Crystals of space group I4/mmm: electronic permittivity, mean nearest-neighbour distance, effective electron mass and minimum direct gap

Each row of the table belongs to one of 6 crystals of space group I4/mmm and gives electronic permittivity, mean nearest-neighbour distance, effective electron mass and minimum direct gap, calculated with PBE in the unnamed plane-wave code.

```
crystal    electronic relative permittivity  mean nearest-neighbour distance (Å)  electron mass (mₑ)  minimum direct gap (eV)
Cs2RbBr3                                2.5                                3.581                0.39                    4.208
SrPb2F6                                 2.9                                2.356                1.58                    4.473
SrCa2F6                                 2.3                                2.420                0.56                    7.068
Cs3Na2Br5                               2.6                                3.272                0.41                    3.621
CdPb2F6                                 3.3                                2.329                0.45                    4.105
Rb3Na2Br5                               2.6                                3.222                0.39                    3.799
```

As a rule, a larger effective electron mass goes with a smaller mean nearest-neighbour distance in this table. Against the trend, the mean nearest-neighbour distance of SrPb2F6 (2.356 Å) is larger than that of CdPb2F6 (2.329 Å), even though the effective electron mass of SrPb2F6 is larger, 1.58 mₑ against 0.45 mₑ. At the top of the range, Cs2RbBr3 reaches a mean nearest-neighbour distance of 3.581 Å. At the bottom stands CdPb2F6 with 2.329 Å.